## Computed lattice parameter a and formation energy, crystals of space group P3m1 that contain oxygen

This table holds lattice parameter a and formation energy of 7 crystals of space group P3m1 that contain oxygen, all worked out by calculation in Quantum ESPRESSO 7.5 with AM05.

| crystal | a (Å) | formation energy (eV/atom) |
|---|---|---|
| LaLuO3 | 3.7251 | -3.4369 |
| LaYO3 | 3.7878 | -3.4160 |
| La2LuYO6 | 3.7605 | -3.4052 |
| La2YScO6 | 3.7476 | -3.3250 |
| LaScO3 | 3.6853 | -3.3042 |
| La2YAlO6 | 3.7207 | -2.9870 |
| LaAlO3 | 3.5335 | -2.6966 |

At the top of the range in lattice parameter a stands LaYO3, with 3.7878 Å. At the bottom stands LaAlO3, with 3.5335 Å. A larger lattice parameter a tends to go with a lower formation energy, though not in every case.

La2LuYO6 goes against this. Its lattice parameter a is larger than that of LaLuO3 (3.7605 Å against 3.7251 Å), yet its formation energy is higher (-3.4052 eV/atom against -3.4369 eV/atom). The 4 crystals that contain yttrium have a mean lattice parameter a of 3.7542 Å. The others average 3.6480 Å.